We calculated the lattice parameter b and minimum optical phonon frequency of 13 crystals of space group I2_12_12_1 with PET-OMAD-S, using UPET. The results are given in the table.

| crystal | b (Å) | min. optical phonon at Γ (cm⁻¹) |
|---|---|---|
| ZnSnSeC | 5.229 | 92.7 |
| GaCuTeS | 5.659 | 52.0 |
| GeSeS | 5.728 | 47.2 |
| CdSiAsP | 5.809 | 49.3 |
| ZnPbAsP | 5.820 | 41.4 |
| MgSiAsP | 5.872 | 86.4 |
| AlGaSbAs | 5.911 | 67.2 |
| AlGaBiAs | 6.020 | 43.4 |
| CaSiAsP | 6.709 | 65.8 |
| HfSiGeN4 | 6.940 | -25.8 |
| SiGeSnN4 | 7.028 | 100.5 |
| ZrSiGeN4 | 7.074 | 94.5 |
| SiGePbN4 | 7.195 | 68.1 |

The minimum optical phonon frequency shows no clear trend with the lattice parameter b. The 4 crystals that contain nitrogen have a mean lattice parameter b of 7.059 Å. The others have a mean of 5.862 Å.

The table lists imaginary frequencies as negative numbers. Where one appears, the structure is unstable as given.